### Calculation of band gaps for crystals that contain oxygen

For 9 crystals that contain oxygen, the band gaps were calculated with LDA using VASP, and the values are given below. Prior to these calculations, all structures were relaxed with PBEsol. The values of mean atomic mass were obtained from the formula, not from the calculations.

<table>
<tr><th>crystal</th><th>structure</th><th>mean atomic mass (u)</th><th>band gap (eV)</th></tr>
<tr><td>LiInO</td><td>P4/mmm</td><td>45.92</td><td>0.00</td></tr>
<tr><td>Zn4CoO5</td><td>P3m1</td><td>40.04</td><td>0.00</td></tr>
<tr><td>La2CuO4</td><td>I4/mmm</td><td>57.91</td><td>0.00</td></tr>
<tr><td>Zr2HfSnTe2O6</td><td>Fmm2</td><td>69.24</td><td>0.00</td></tr>
<tr><td>Cd2SnO4</td><td>Pbam</td><td>58.22</td><td>0.47</td></tr>
<tr><td>YBiSbBrO4</td><td>I4/mmm</td><td>70.44</td><td>0.79</td></tr>
<tr><td>BaHfSO2</td><td>P4/mmm</td><td>75.98</td><td>1.96</td></tr>
<tr><td>LaLuIn2O6</td><td>R32</td><td>63.95</td><td>2.66</td></tr>
<tr><td>HfO2</td><td>rutile</td><td>70.16</td><td>3.78</td></tr>
</table>

- The mean atomic mass of Zr2HfSnTe2O6, 69.24 u, is close to that of HfO2, 70.16 u. The band gap, however, is 0.00 eV for Zr2HfSnTe2O6 and 3.78 eV for HfO2.
- Crystals with a higher mean atomic mass tend to have a larger band gap as well.
- Against the trend, a higher mean atomic mass is found for Zr2HfSnTe2O6 than for Cd2SnO4 (69.24 u and 58.22 u), whereas the band gap of Zr2HfSnTe2O6 is smaller: 0.00 eV, compared with 0.47 eV.
- The mean band gap is 1.91 eV for the 3 crystals that contain hafnium and 0.65 eV for all others.